Transverse speed of sound, Poisson's ratio and volume per atom of crystals that contain silicon

This table contains 14 crystals that contain silicon with their transverse speed of sound, Poisson's ratio and volume per atom, calculated with SevenNet-l3i5 in SevenNet 0.13.0.

| crystal | structure | transverse speed of sound (km/s) | Poisson's ratio | volume per atom (Å³) |
|---|---|---|---|---|
| TaIr2MoSi2 | Pmc2_1 | 2.076 | 0.3830 | 14.7 |
| LaRe2SiC | Cmcm | 2.104 | 0.3874 | 16.6 |
| Si2Ge3Sn2C | Cmm2 | 2.267 | 0.3358 | 22.0 |
| NiRuSiGe | P2_1 | 2.547 | 0.3606 | 13.1 |
| Hf6CoNi3Si6 | Cm | 2.550 | 0.3362 | 15.3 |
| ZrNiSi2 | Pmn2_1 | 2.574 | 0.3670 | 14.6 |
| Nb2CoNiSi2 | R-3m | 2.620 | 0.3828 | 15.5 |
| Sr2CdSi2O7 | P-42_1m | 2.633 | 0.3259 | 15.4 |
| TiCoSi | half-Heusler | 2.903 | 0.3922 | 14.2 |
| Hf2SiGeO8 | C222 | 3.047 | 0.3528 | 12.0 |
| Ti3Co3Si2Ge | P-62m | 3.268 | 0.3116 | 13.2 |
| Mg2TiSiO6 | Cm | 3.943 | 0.2653 | 11.3 |
| Zr2TaSi9C12 | P31m | 4.154 | 0.3195 | 11.8 |
| Mg5ZnSi2O10 | C2/m | 4.435 | 0.2908 | 10.8 |

Poisson's ratio: maximum 0.3922 for TiCoSi, minimum 0.2653 for Mg2TiSiO6. In most cases, the higher the Poisson's ratio, the lower the transverse speed of sound. TiCoSi and Si2Ge3Sn2C do not follow this tendency. The Poisson's ratio of TiCoSi is higher (0.3922 vs. 0.3358), yet its transverse speed of sound is higher than that of Si2Ge3Sn2C (2.903 km/s vs. 2.267 km/s). Not all of these crystals are necessarily makeable. The calculations do not address this, and some crystals exist only on paper.